## Calculated change in volume per atom and distance to the site's neighbours of germanium-doped crystals

The table lists the change in volume per atom and distance to the site's neighbours of 10 germanium-doped crystals, calculated with PBE in GPAW 26.7.0.

| crystal | crystal structure | defect | change in volume (%) | mean distance to neighbours (Å) |
|---|---|---|---|---|
| Si3SnC4 | R3m | Ge-doped, cell of 32 atoms | -2.02 | 1.976 |
| Au5Sn | R32 | Ge-doped, cell of 24 atoms | -1.02 | 2.958 |
| BAs | zinc blende | Ge-doped, cell of 32 atoms | 0.01 | 2.096 |
| GaAlAs2 | R3m | Ge-doped, cell of 28 atoms | 0.41 | 2.468 |
| Si | R-3 | Ge-doped, cell of 32 atoms | 0.53 | 2.453 |
| NiCu2 | fluorite | Ge-doped, cell of 24 atoms | 0.82 | 2.325 |
| AlIn4P5 | R3m | Ge-doped, cell of 30 atoms | 0.82 | 2.603 |
| Ca3Ag3BiP2 | P-6 | Ge-doped, cell of 27 atoms | 0.99 | 2.958 |
| AlP | zinc blende | Ge-doped, cell of 32 atoms | 1.08 | 2.462 |
| SiO2 | C2 | Ge-doped, cell of 24 atoms | 1.47 | 1.767 |

In this set, the change in volume per atom did not follow the distance to the site's neighbours in any recognisable pattern.